For 14 crystals of space group P4/mmm that contain phosphorus I ran PET-OMAD-S calculations in UPET. The table shows the resulting mean nearest-neighbour distance and density. I didn't compute the mean atomic mass. It is simply worked out from the formula.

| crystal | mean nearest-neighbour distance (Å) | mean atomic mass (u) | density (g/cm³) |
|---|---|---|---|
| Sc2SbP | 2.78 | 60.66 | 4.70 |
| In2Pt8P | 2.63 | 165.57 | 17.56 |
| Zr2PN | 2.47 | 56.86 | 6.27 |
| Al2SbP | 2.69 | 51.67 | 4.37 |
| Ca6AsPCl6 | 2.81 | 39.93 | 2.57 |
| Li6AsP | 2.68 | 18.44 | 2.14 |
| Al2PN | 2.30 | 24.74 | 3.30 |
| Sc2AsP | 2.67 | 48.95 | 4.28 |
| Mg3Cu2P2S | 2.50 | 36.75 | 3.90 |
| Ca6BiPCl6 | 2.83 | 49.51 | 2.97 |
| HgPt5P | 2.52 | 172.42 | 18.36 |
| KMg4As2P | 2.75 | 39.64 | 2.73 |
| Ca6SbPCl6 | 2.82 | 43.28 | 2.64 |
| Ga2PN | 2.35 | 46.11 | 5.78 |

Crystals with a higher mean atomic mass mostly have a higher density as well, though not in every case. I'd point to Ca6AsPCl6 and Al2PN as one exception. The mean atomic mass is 39.93 u for Ca6AsPCl6 and 24.74 u for Al2PN, while the density is 2.57 g/cm³ for Ca6AsPCl6 and 3.30 g/cm³ for Al2PN, so the density of Ca6AsPCl6 is lower despite its higher mean atomic mass. The volume per atom explains it. For Ca6AsPCl6 it is 25.81 Å³, compared with 12.45 Å³ for Al2PN, and that more than makes up for the heavier atoms of Ca6AsPCl6. The density ranges from 2.14 g/cm³ for Li6AsP up to 18.36 g/cm³ for HgPt5P. If you follow one element down its group, Ca6AsPCl6 2.57 g/cm³, Ca6SbPCl6 2.64 g/cm³, Ca6BiPCl6 2.97 g/cm³, the density goes up at each step.